Calculated gap between filled and empty levels, maximum atomic spin moment and change in volume per atom of point defects in crystals that contain oxygen

What follows is a table of 12 point defects in crystals that contain oxygen with their gap between filled and empty levels, maximum atomic spin moment and change in volume per atom, each value calculated with r2SCAN in the unnamed code.

| crystal | crystal structure | defect | gap between filled and empty levels (eV) | max. spin moment of an atom (μB) | change in volume (%) |
|---|---|---|---|---|---|
| HfO2 | P4_2/nmc | 25% V | 0.485 | 0.812 | -2.0 |
| Mg2ZnO3 | P2/m | Au-doped, cell of 48 atoms | 0.503 | 0.447 | 2.0 |
| Mg2SiO4 | Cmc2_1 | Ga-doped, cell of 42 atoms | 0.000 | 0.151 | 2.0 |
| InAgO2 | R-3m | Hg-doped, cell of 28 atoms | 0.000 | 0.060 | 1.3 |
| NbGaO4 | P2/c | Mo-doped, cell of 48 atoms | 0.610 | 0.562 | -0.1 |
| Ga2O3 | C2/m | Fe-doped, cell of 40 atoms | 2.107 | 4.047 | 0.5 |
| Y2O3 | Ia-3 | As-doped, cell of 40 atoms | 1.103 | 0.312 | 2.6 |
| La2MgHfO6 | P2_1/c | N-doped, cell of 40 atoms | 1.291 | 0.691 | 0.5 |
| SiO2 | Ibam | Ga-doped, cell of 54 atoms | 0.020 | 0.151 | 1.2 |
| TaNb2VO10 | Amm2 | 25% Ti | 0.540 | 0.246 | 0.7 |
| YAlO3 | R32 | Mg-doped, cell of 40 atoms | 0.000 | 0.097 | 1.3 |
| YNbO4 | P2/c | Ca-doped, cell of 24 atoms | 0.000 | 0.072 | 1.0 |

No crystal in the table has a maximum atomic spin moment above that of Fe-doped Ga2O3, which is 4.047 μB, or below that of Hg-doped InAgO2, which is 0.060 μB. The maximum atomic spin moment and the gap between filled and empty levels broadly go together here, so that a larger maximum atomic spin moment usually comes with a larger gap between filled and empty levels. Not every pair fits, though. HfO2 with 25% V has a maximum atomic spin moment of 0.812 μB and As-doped Y2O3 one of 0.312 μB, so HfO2 with 25% V is the one with the larger maximum atomic spin moment, and still its gap between filled and empty levels of 0.485 eV is smaller than the 1.103 eV of As-doped Y2O3.